I calculated the outward shift of the neighbours and maximum gap near the Fermi level for 11 point defects in crystals that contain tungsten with rev-vdW-DF2, using Quantum ESPRESSO 7.5, and list the results below.

| crystal | crystal structure | defect | mean outward shift of neighbours (Å) | max. gap near the Fermi level (eV) |
|---|---|---|---|---|
| WMoSe4 | P-6m2 | W-on-Se antisite (next to 3 W), cell of 24 atoms | -0.156 | 0.469 |
| WMoS4 | P-6m2 | S vacancy (next to 3 W), −1% biaxial strain in the (0001) plane, cell of 23 atoms | -0.046 | 0.625 |
| W2Te2SeS | P3m1 | Se vacancy, cell of 23 atoms | -0.046 | 0.321 |
| WS2 | P6_3/mmc | S vacancy, cell of 23 atoms | -0.044 | 0.428 |
| W3MoS8 | Pmm2 | S vacancy (site 4 of 4), cell of 23 atoms | -0.031 | 0.239 |
| W2Se3S | P3m1 | S-on-Se antisite (site 2 of 3), cell of 24 atoms | -0.023 | 0.915 |
| WMoSe3S | P3m1 | Mo-on-W antisite, cell of 24 atoms | -0.004 | 0.799 |
| WMoTe4 | Pmma | Mo-on-W antisite, cell of 24 atoms | -0.003 | 0.694 |
| WMoSeS3 | P3m1 | W-on-Mo antisite, cell of 24 atoms | 0.001 | 0.850 |
| WMo3Te8 | P-6m2 | W-on-Mo antisite (site 2 of 2), cell of 36 atoms | 0.003 | 0.748 |
| WMoSe2S2 | P-6m2 | Se-on-S antisite, cell of 24 atoms | 0.026 | 0.876 |

As a rule, a larger maximum gap near the Fermi level goes with a larger outward shift of the neighbours in this table, with some exceptions. The S-on-Se antisite in W2Se3S and the W-on-Mo antisite in WMo3Te8 go against this: the S-on-Se antisite in W2Se3S has the larger maximum gap near the Fermi level of the two (0.915 eV against 0.748 eV), yet its outward shift of the neighbours is smaller (-0.023 Å against 0.003 Å). Of all entries, the S-on-Se antisite in W2Se3S shows the largest maximum gap near the Fermi level (0.915 eV) and the S vacancy in W3MoS8 the smallest (0.239 eV).